Calculated maximum gap near the Fermi level, maximum atomic spin moment and substitution energy of copper-doped crystals

For 6 copper-doped crystals, the table gives the maximum gap near the Fermi level, maximum atomic spin moment and substitution energy as calculated with LDA in VASP.

| crystal | crystal structure | defect | max. gap near the Fermi level (eV) | max. spin moment of an atom (μB) | substitution energy (eV) |
|---|---|---|---|---|---|
| ZnCdSn2O6 | R3 | Cu-doped, cell of 40 atoms | 0.443 | 0.60 | 2.2 |
| K2PtS2 | Immm | Cu-doped, cell of 35 atoms | 0.773 | 0.31 | 1.0 |
| MgZnO2 | P-4m2 | Cu-doped, cell of 32 atoms | 0.906 | 0.55 | 5.2 |
| MgO | P4_2/mnm | Cu-doped, cell of 32 atoms | 1.985 | 0.59 | 5.3 |
| MgGeN2 | Pna2_1 | Cu-doped, cell of 32 atoms | 2.088 | 0.45 | 3.9 |
| Mg2SiGeO6 | R3 | Cu-doped, cell of 40 atoms | 3.279 | 0.61 | 5.5 |

The highest substitution energy in the table belongs to Cu-doped Mg2SiGeO6, the lowest substitution energy to Cu-doped K2PtS2. On the whole, a larger maximum gap near the Fermi level goes with a higher substitution energy. Cu-doped K2PtS2 and Cu-doped ZnCdSn2O6 go against this tendency: Cu-doped K2PtS2 has the larger maximum gap near the Fermi level of the two (0.773 eV against 0.443 eV), yet its substitution energy, 1.0 eV, is lower than that of Cu-doped ZnCdSn2O6, 2.2 eV. All defects are taken as neutral. Their energies are given for atoms exchanged with the pure elements.